The following table collects calculated volume per atom and formation energy for 9 crystals that contain barium. We obtain them with PBEsol in VASP.

```
crystal      structure  volume per atom (Å³)  formation energy (eV/atom)
Ba2ZrMoO6        Fm-3m                13.832                       -2.93
BaNbAl2O6          R32                10.818                       -2.61
BaCaSn2O6        I-42m                13.379                       -2.29
Ba2Ca2BiAsS       I4mm                33.173                       -1.34
BaAg2Se2        I4/mmm                23.762                       -0.88
Ba2LaAg5Te6       C2/m                29.566                       -0.82
BaTiPt4          F-43m                18.523                       -0.34
BaLi4MgSi2        Pmm2                20.454                       -0.21
BaNaInP2         P-4m2                33.307                       -0.17
```

- When we move to crystals whose volume per atom is larger, the formation energy mostly becomes higher too.
- Ba2Ca2BiAsS runs against this tendency: its volume per atom is larger than that of BaTiPt4 (33.173 Å³ against 18.523 Å³), yet its formation energy is lower (-1.34 eV/atom against -0.34 eV/atom).
- Crystals that contain oxygen, 3 in this table, reach a mean volume per atom of 12.676 Å³, while the others average 26.464 Å³.